**Table of lattice parameter b, lattice parameter c and density for crystals of space group Immm**

The lattice parameter b, lattice parameter c and density in this table were calculated for 6 crystals of space group Immm with mBEEF. The calculations were run in VASP 6.6.1.

\begin{tabular}{lrrr}
\hline
crystal & b (Å) & c (Å) & density (g/cm³) \\
\hline
NbMo3 & 4.4744 & 8.9581 & 9.97 \\
TiMo3 & 4.4035 & 8.8994 & 9.05 \\
WMo3 & 4.4319 & 8.8649 & 12.72 \\
VMo3 & 4.3688 & 8.7466 & 9.52 \\
Ni2Mo & 3.6257 & 7.6002 & 9.96 \\
VNi2 & 3.5232 & 7.5199 & 8.44 \\
\hline
\end{tabular}

NbMo3 shows the largest lattice parameter c in the table (8.9581 Å), while the smallest belongs to VNi2 (7.5199 Å). The lattice parameter b and the lattice parameter c tend to rise together: a larger lattice parameter b usually comes with a larger lattice parameter c. WMo3 goes against this trend. Its lattice parameter b is larger than that of TiMo3, 4.4319 Å against 4.4035 Å. Yet its lattice parameter c is smaller, 8.8649 Å against 8.8994 Å.